This table lists the band gaps of 11 crystals that contain antimony, calculated with revPBE+D3(BJ) in Quantum ESPRESSO 7.5. Before the present calculations, each structure was relaxed with PBEsol. The column of mean atomic mass is computed from composition, not from the calculations.

| crystal | band gap (eV) | mean atomic mass (u) |
|---|---|---|
| GaIn2Sb2As (Imm2) | 0.000 | 103 |
| In4SbAs2P (P3m1) | 0.000 | 95 |
| Al3InSb3As (R3m) | 0.602 | 79 |
| Ga5SbAs4 (I-4m2) | 0.252 | 77 |
| K4Sb3Br3 (Cm) | 0.000 | 76 |
| Ga4SbAs2P (P3m1) | 0.000 | 73 |
| Al3Ga2Sb2As3 (R3m) | 0.000 | 69 |
| Ga5SbP4 (I-4m2) | 0.828 | 59 |
| Al2SbP (R3m) | 0.499 | 52 |
| CsSbF6 (R-3) | 5.378 | 46 |
| RbSbF6 (R-3) | 5.234 | 40 |

The mean band gap is 0.142 eV for the 6 crystals that contain arsenic and 2.388 eV for the rest of the table. In general, a higher mean atomic mass is accompanied by a smaller band gap, with some exceptions. One case that departs from this is Al3InSb3As, whose mean atomic mass of 79 u exceeds the 69 u of Al3Ga2Sb2As3, while its band gap of 0.602 eV is larger than the 0.000 eV of Al3Ga2Sb2As3. A further exception concerns Ga5SbAs4 and Ga4SbAs2P. Ga5SbAs4 has the higher mean atomic mass (77 u against 73 u), yet its band gap is larger (0.252 eV against 0.000 eV).

The band gaps in this set were obtained with revPBE+D3(BJ), which usually gives values smaller than those measured.